### Ionisation energy, minimum direct gap and electron affinity of films that contain arsenic

Calculations with MS2 in GPAW give the ionisation energy, minimum direct gap and electron affinity of the 7 films that contain arsenic shown in the table. The geometries used here come from an earlier relaxation with PBE.

```
crystal          crystal structure                    film  ionisation energy (eV)  minimum direct gap (eV)  electron affinity (eV)
GaInSbAs(11-20)               P3m1                   4.4 Å                    5.35                      1.6                   3.731
Zn2As3I(001)                  C2/c                   3.9 Å                    5.16                      1.7                   3.747
AlAs(11-20)               wurtzite                  12.1 Å                    5.66                      1.9                   3.771
In2SbAs(10-10)                   –  8 Å, Sb at the surface                    4.37                      0.3                   4.029
InAs(10-10)                      –  8 Å, As at the surface                    5.07                      0.9                   4.141
GaAs(110)              zinc blende                  10.2 Å                    5.13                      1.2                   4.170
AlGa3As2P2(010)                 Cm                   9.9 Å                    5.44                      1.5                   4.333
```

As a rule, though not without exception, a crystal with a larger minimum direct gap also has a higher ionisation energy. The trend does not hold for every pair. Zn2As3I(001) has the larger minimum direct gap (1.7 eV against 1.5 eV), yet its ionisation energy is lower than that of AlGa3As2P2(010) (5.16 eV against 5.44 eV). Split the table into the 3 crystals that contain indium and the rest. The mean ionisation energy is 4.93 eV for the first group and 5.35 eV for the second.